# Minimum direct gaps of crystals of space group R3m

In this section we look at 11 crystals of space group R3m, whose minimum direct gaps were calculated with LDA in FLEUR and are given in the table below. The starting point for these calculations was a set of structures already relaxed with r2SCAN+rVV10. The mean atomic mass in the table is not a result of the calculations but follows directly from the formula.

```
crystal     mean atomic mass (u)  minimum direct gap (eV)
WTe2                       146.3                    1.065
WS2                         82.7                    1.831
ScGeBiTe4                  119.6                    0.852
Zn3GeO4                     41.6                    0.618
Ge4SnTe4Se                  99.9                    0.583
GeBi2Te4                   143.0                    0.404
GaBAsP                      46.6                    1.169
MoTe2                      117.0                    1.068
GeBiSbTe4                  130.5                    0.469
BP                          20.9                    0.800
GeSnTeS                     87.8                    0.379
```

The minimum direct gap ranges from 0.379 eV for GeSnTeS up to 1.831 eV for WS2. For these crystals, knowing the minimum direct gap tells us little about the mean atomic mass, since the two are not clearly related here. For the 6 crystals that contain germanium, the mean minimum direct gap is 0.551 eV, and for all the others it is 1.187 eV.